### Calculated density, density of states near the Fermi level, Fermi velocity and volume per atom of crystals that contain iridium

Listed below are the density, density of states near the Fermi level, Fermi velocity and volume per atom of 10 crystals that contain iridium, as calculated with r2SCAN+SOC in the unnamed code.

| crystal | structure | density (g/cm³) | DOS within 0.2 eV of the Fermi level (states/eV per atom) | mean Fermi velocity (×10⁵ m/s) | volume per atom (Å³) |
|---|---|---|---|---|---|
| PaIr3 | Cu3Au type | 19.984 | 0.431 | 6.30 | 16.78 |
| PtIrWMo | Pmmm | 18.497 | 0.544 | 5.01 | 14.97 |
| ZrIr3 | Cu3Au type | 17.923 | 0.650 | 4.98 | 15.47 |
| RhIrWMo | Pmmm | 16.252 | 0.466 | 7.11 | 14.69 |
| IrRuWMo | Pmmm | 16.154 | 0.739 | 6.04 | 14.73 |
| ThIr | Cmcm | 15.084 | 0.574 | 5.95 | 23.35 |
| TiIrRuW | P4mm | 14.489 | 0.862 | 2.91 | 15.04 |
| TiCuIrW | P4mm | 13.963 | 0.667 | 2.64 | 14.49 |
| Ga2CuIr | P4/mmm | 12.108 | 0.346 | 4.66 | 13.55 |
| PdIrSi2 | P4/mmm | 10.854 | 0.629 | 4.96 | 13.57 |

As a tendency, density and Fermi velocity rise together. Entries with a higher density generally show a higher Fermi velocity. Not every pair follows this. PtIrWMo has a higher density than RhIrWMo, 18.497 g/cm³ against 16.252 g/cm³, yet its Fermi velocity is lower: 5.01 ×10⁵ m/s against 7.11 ×10⁵ m/s. Of all entries, PaIr3 has the highest density (19.984 g/cm³) and PdIrSi2 the lowest (10.854 g/cm³).